Each of the 8 gallium-doped crystals that contain nitrogen below appears with its distance to the site's neighbours, change in volume per atom and substitution energy, computed with PET-OMat-S in UPET 0.3.1.

| crystal | crystal structure | defect | mean distance to neighbours (Å) | change in volume (%) | substitution energy (eV) |
|---|---|---|---|---|---|
| NbN | NiAs type | Ga-doped, cell of 48 atoms | 2.29 | 0.051 | 3.054 |
| HfN | rock salt | Ga-doped, cell of 32 atoms | 2.18 | −0.553 | 4.199 |
| ZrSi2Ge3N8 | Imm2 | Ga-doped, cell of 28 atoms | 2.08 | 0.498 | 0.694 |
| AlIn3PN3 | P3m1 | Ga-doped, cell of 32 atoms | 2.02 | −2.041 | −0.764 |
| Al5InN6 | Cm | Ga-doped, cell of 24 atoms | 2.00 | 0.784 | 1.774 |
| Ge3N4 | Fd-3m | Ga-doped, cell of 28 atoms | 1.97 | 0.830 | 0.276 |
| MnSiN2 | Pna2_1 | Ga-doped, cell of 32 atoms | 1.95 | 0.900 | 1.891 |
| B2PN | R3m | Ga-doped, cell of 52 atoms | 1.87 | 2.721 | 4.280 |

Across the table, change in volume per atom and distance to the site's neighbours tend to move in opposite directions: where the change in volume per atom is larger, the distance to the site's neighbours is mostly smaller. One case against the tendency: Ga-doped NbN, with a larger change in volume per atom than Ga-doped AlIn3PN3 (0.051 % against −2.041 %), has a distance to the site's neighbours of 2.29 Å, which is larger than the 2.02 Å of Ga-doped AlIn3PN3. The distance to the site's neighbours ranges from 1.87 Å for Ga-doped B2PN to 2.29 Å for Ga-doped NbN.